Point defects in crystals that contain tin: density of states near the Fermi level and defect formation energy

The table below lists the density of states near the Fermi level and defect formation energy of 13 point defects in crystals that contain tin, calculated with r2SCAN in GPAW 26.7.0.

```
crystal,crystal structure,defect,DOS within 0.4 eV of the Fermi level (states/eV per atom),defect formation energy (eV)
Si4Ge2SnC3,P3m1,"Si-on-Ge antisite (site 2 of 2), cell of 30 atoms",0.1,-0.3
Si4GeSn3,P-43m,"Si-on-Ge antisite, cell of 32 atoms",0.0,0.0
Si2Ge3Sn,P3m1,"Si-on-Ge antisite (next to 3 Si and 1 Sn), cell of 24 atoms",0.1,0.1
Si2GeSn,P3m1,"Sn-on-Ge antisite, cell of 36 atoms",0.0,0.1
Cu3Sn,P6_3/mmc,"Cu-on-Sn antisite, cell of 24 atoms",0.3,0.4
CdSnB4,Pmmm,"Sn-on-Cd antisite, cell of 24 atoms",0.3,0.6
Si4Ge3Sn,P3m1,"Si vacancy (next to 1 Ge and 3 Si), cell of 31 atoms",0.2,1.0
MgCu4Sn,F-43m,"Cu vacancy, cell of 23 atoms",0.3,1.1
Hf2SnC,P6_3/mmc,"Hf-on-Sn antisite, cell of 32 atoms",0.4,1.6
Si5GeSn2,R3m,"Sn vacancy (site 1 of 2), cell of 31 atoms",0.1,1.8
Co3Sn2S2,R-3m,"S vacancy, cell of 27 atoms",0.4,2.4
Si2GeSnC2,I-4m2,"Sn vacancy, cell of 29 atoms",0.2,3.2
Zr6AlSn,Pm-3,"Sn vacancy, cell of 31 atoms",1.2,4.2
```

The highest defect formation energy in the table belongs to the Sn vacancy in Zr6AlSn (4.2 eV), whereas the lowest defect formation energy is found for the Si-on-Ge antisite in Si4Ge2SnC3 (-0.3 eV). As a rule, though not without exceptions, a higher density of states near the Fermi level is accompanied by a higher defect formation energy. Against this tendency, the Cu-on-Sn antisite in Cu3Sn has a higher density of states near the Fermi level than the Sn vacancy in Si5GeSn2 (0.3 states/eV per atom and 0.1 states/eV per atom) but a lower defect formation energy (0.4 eV and 1.8 eV).

Only neutral defects are treated, and the pure elements serve as the reservoir for exchanged atoms.